Table: band gaps, crystals of three elements

Table of band gaps, calculated with HSE06@PBE in GPAW, covering 8 crystals of three elements. Geometries: taken from a prior relaxation with r2SCAN. Mean atomic masses were taken from the formulae and are not outputs of the runs.

| crystal | band gap (eV) | mean atomic mass (u) |
|---|---|---|
| Al2SiO5 (C2/c) | 7.9 | 20.3 |
| KClO3 (P2_1/m) | 7.2 | 24.5 |
| LiHS (Pcca) | 4.6 | 13.3 |
| AlGa2N3 (I-4m2) | 3.8 | 34.7 |
| Rb2Pd3Se4 (Fddd) | 1.6 | 89.6 |
| ZrSeO (P4/nmm) | 1.6 | 62.1 |
| K2GeBr6 (Fm-3m) | 1.5 | 70.0 |
| K2PtI6 (Fm-3m) | 1.0 | 115.0 |

Where the band gap is larger, the mean atomic mass tends to be lower. The trend fails for Al2SiO5 and LiHS. Although the band gap of Al2SiO5 is larger (7.9 eV, against 4.6 eV), its mean atomic mass is higher, at 20.3 u against 13.3 u. The largest band gap in the table is that of Al2SiO5 (7.9 eV), the smallest that of K2PtI6 (1.0 eV).